# Values of densities in crystals that contain tellurium

Calculations with PBE, run in the unnamed plane-wave code, provide the densities of the 10 crystals that contain tellurium below. The calculations do not produce the mean atomic mass. The formula alone determines it.

```json
[
  {"crystal": "Bi2Te5 (P-62m)", "mean atomic mass (u)": 150.9, "density (g/cm³)": 7.508},
  {"crystal": "SnTe (Cmcm)", "mean atomic mass (u)": 123.2, "density (g/cm³)": 6.145},
  {"crystal": "SnTe (zinc blende)", "mean atomic mass (u)": 123.2, "density (g/cm³)": 4.352},
  {"crystal": "Be5Te (P321)", "mean atomic mass (u)": 28.8, "density (g/cm³)": 3.956},
  {"crystal": "TeO (C2/c)", "mean atomic mass (u)": 71.8, "density (g/cm³)": 6.648},
  {"crystal": "TeSe3 (I4/mmm)", "mean atomic mass (u)": 91.1, "density (g/cm³)": 4.691},
  {"crystal": "SnTe3 (Fm-3m)", "mean atomic mass (u)": 125.4, "density (g/cm³)": 7.231},
  {"crystal": "HfTeSe5 (R32)", "mean atomic mass (u)": 100.1, "density (g/cm³)": 5.636},
  {"crystal": "ZnCd3Te4 (P-4m2)", "mean atomic mass (u)": 114.1, "density (g/cm³)": 5.496},
  {"crystal": "TeF3 (P4/mmm)", "mean atomic mass (u)": 46.1, "density (g/cm³)": 3.345}
]
```

The table places Bi2Te5 at the top in density with 7.508 g/cm³ and TeF3 at the bottom with 3.345 g/cm³. Crystals with a higher density tend to have a higher mean atomic mass as well, though not in every case.

TeO runs against this trend. Its density is higher than that of SnTe (zinc blende) (6.648 g/cm³ against 4.352 g/cm³), yet its mean atomic mass is lower (71.8 u against 123.2 u). Although the atoms of SnTe (zinc blende) are heavier, SnTe (zinc blende) is the less dense of the two, because its atoms take up more room: 47.0 Å³ per atom against 17.9 Å³ for TeO.